### Change in volume per atom, distance to the site's neighbours and substitution energy across point defects in crystals that contain arsenic

Calculated values of change in volume per atom, distance to the site's neighbours and substitution energy for 8 point defects in crystals that contain arsenic follow. All runs used MACE-MPA-0 in MACE.

```
crystal      crystal structure                                                               defect  change in volume (%)  mean distance to neighbours (Å)  substitution energy (eV)
Al4AsP3                  P-4m2   C-doped, +1.5% biaxial strain in the (001) plane, cell of 32 atoms                 −2.20                             2.02                     2.043
Ga3AlAs4                 P-42m  Fe-doped, −1.2% biaxial strain in the (001) plane, cell of 32 atoms                 −0.60                             2.39                     1.519
Al6SbAs5                  P3m1                                           Ge-doped, cell of 48 atoms                  0.40                             2.48                     1.428
GaIn2SbAs2                P3m1                                           Si-doped, cell of 36 atoms                 −0.04                             2.57                     1.145
GaInSbAs                  Pmm2                                           Si-doped, cell of 32 atoms                 −0.28                             2.55                     1.030
Al3Ga2SbAs4                R3m                                           Zn-doped, cell of 30 atoms                  0.41                             2.49                     0.290
AlGa2As3                  P3m1                                           Se-doped, cell of 24 atoms                 −0.24                             2.58                    −0.209
Ga3In4AsP6                  Cm                                           Se-doped, cell of 28 atoms                  0.98                             2.70                    −0.239
```

Substitution energy and distance to the site's neighbours mostly move in opposite directions here. One exception: Si-doped GaIn2SbAs2 has a higher substitution energy than Zn-doped Al3Ga2SbAs4 (1.145 eV against 0.290 eV), while its distance to the site's neighbours is larger (2.57 Å against 2.49 Å).

Only neutral defects are considered, and atoms are exchanged with the pure elements in computing their energies.